For 13 crystals of space group I4_1/amd, the minimum optical phonon frequency, formation energy and mean nearest-neighbour distance were computed at the SevenNet-l3i5 level with SevenNet 0.13.0. The results are collected in the table.

| crystal | min. optical phonon at Γ (cm⁻¹) | formation energy (eV/atom) | mean nearest-neighbour distance (Å) |
|---|---|---|---|
| LiInS2 | 51 | −0.86 | 2.60 |
| ZnCuO2 | 119 | −0.84 | 2.13 |
| HfO2 | 112 | −3.56 | 2.07 |
| Cu2PbO2 | −177 | −0.64 | 1.98 |
| V2N | 181 | −0.92 | 1.98 |
| TiO2 | 103 | −3.05 | 1.95 |
| Cu2SiO4 | 86 | −1.40 | 1.74 |
| HfSiO4 | 138 | −3.19 | 1.72 |
| BSbO4 | 167 | −1.64 | 1.59 |
| CeNO4 | 92 | −1.37 | 1.59 |
| NbBO4 | 142 | −2.49 | 1.58 |
| TaBO4 | 154 | −2.68 | 1.58 |
| BiNO4 | −182 | −0.32 | 1.57 |

Within this set of crystals, the minimum optical phonon frequency shows no evident dependence on the mean nearest-neighbour distance. The mean nearest-neighbour distance of CeNO4 (1.59 Å) is nearly the same as that of BiNO4 (1.57 Å), but the minimum optical phonon frequency differs clearly: 92 cm⁻¹ against −182 cm⁻¹. The mean nearest-neighbour distance ranges from 1.57 Å for BiNO4 to 2.60 Å for LiInS2. Where a phonon frequency is shown as negative, an imaginary frequency is meant. A structure with an imaginary frequency is not stable in the form in which it was calculated.